**Volume per atom and density in crystals that contain gold, computed values**

Each row is one of 10 crystals that contain gold. The columns give the volume per atom and density. These are calculated values (PBEsol, GPAW).

```
crystal     structure  volume per atom (Å³)  density (g/cm³)
AuPt          WC type                16.157            20.15
AuH          wurtzite                11.608            14.16
In2Co2NiAu       P3m1                14.345            11.64
LuAuO2       P6_3/mmc                15.514            10.81
CuAu2Sn3         R-3c                21.257            10.59
Au4PF           P-43m                22.270            10.41
Ga4NiCu4Au       P4mm                13.631             9.61
Cs4Au6S5         P31m                32.416             6.40
Ca2AuAs       Heusler                22.917             6.38
RbAuI2Br          P-1                37.027             5.53
```

AuPt has the highest density in the table, with 20.15 g/cm³. RbAuI2Br has the lowest density, with 5.53 g/cm³. Crystals with a higher density tend to have a smaller volume per atom.

Not all crystals follow it. AuPt has a higher density than Ga4NiCu4Au, 20.15 g/cm³ versus 9.61 g/cm³. Its volume per atom, however, is larger: 16.157 Å³ versus 13.631 Å³. AuPt is denser than Ga4NiCu4Au because its atoms are heavier on average (196 u against 79 u). This outweighs its larger volume per atom. Density is mean atomic mass divided by volume per atom.